The mean nearest-neighbour distance and band gap given below for 7 films with (100) faces that contain arsenic were obtained from PBEsol calculations performed with CP2K 2026.2.

| crystal | crystal structure | film | mean nearest-neighbour distance (Å) | band gap (eV) |
|---|---|---|---|---|
| GaIn2SbAs2(100) | Imm2 | 8.8 Å | 2.566 | 0.877 |
| La2Zn2SbAsO2(100) | – | 8 Å, As at the surface | 2.408 | 0.749 |
| In3Sb2As(100) | I-4m2 | 9.1 Å | 2.748 | 0.550 |
| CaPd2SiAs(100) | – | 9 Å, Si at the surface | 2.561 | 0.000 |
| CaPd2AsP(100) | – | 9 Å, P at the surface | 2.502 | 0.000 |
| CaPd2SbAs(100) | – | 9 Å, Sb at the surface | 2.624 | 0.000 |
| CaPd2As2(100) | – | 9 Å, As at the surface | 2.586 | 0.000 |

No clear relation between the band gap and the mean nearest-neighbour distance is apparent in this table. The values of mean nearest-neighbour distance span the interval between 2.408 Å, for La2Zn2SbAsO2(100), and 2.748 Å, for In3Sb2As(100).